Using SIESTA with PBEsol, we calculated the elastic constant C44 and Debye temperature of 10 crystals of four elements. Here are the numbers. The mean atomic mass in the table comes straight from the formula, not from the calculations.

| crystal | structure | C44 (GPa) | mean atomic mass (u) | elastic Debye temperature (K) |
|---|---|---|---|---|
| ScTaSi2O8 | I-4m2 | 111.3 | 34.17 | 684.79 |
| Al3SbAsP | P3m1 | 32.1 | 51.43 | 370.35 |
| Ba2ZrTaO6 | P4/mmm | 82.0 | 64.28 | 498.38 |
| CoPdSeO | R3m | 25.6 | 65.08 | 294.69 |
| AlInSbN | P3m1 | 20.1 | 69.39 | 246.24 |
| InCdPS | R3m | 21.5 | 72.57 | 261.09 |
| ZrTaCN | P4/mmm | 153.7 | 74.55 | 620.58 |
| LiYTeSe | P3m1 | 19.1 | 75.60 | 249.01 |
| Li4NiHg2Sn | R3m | 22.9 | 75.79 | 246.61 |
| ZnHgTeSe | R3m | 14.0 | 118.14 | 160.51 |

As a rule of thumb for this table, the higher the elastic constant C44, the higher the Debye temperature, although the trend is not strict. For AlInSbN against LiYTeSe it works the other way: the higher elastic constant C44 belongs to AlInSbN (20.1 GPa against 19.1 GPa), but the Debye temperature of AlInSbN is lower (246.24 K against 249.01 K). If we take only the 3 crystals that contain tantalum, the mean Debye temperature is 601.25 K. For the rest it is 261.21 K.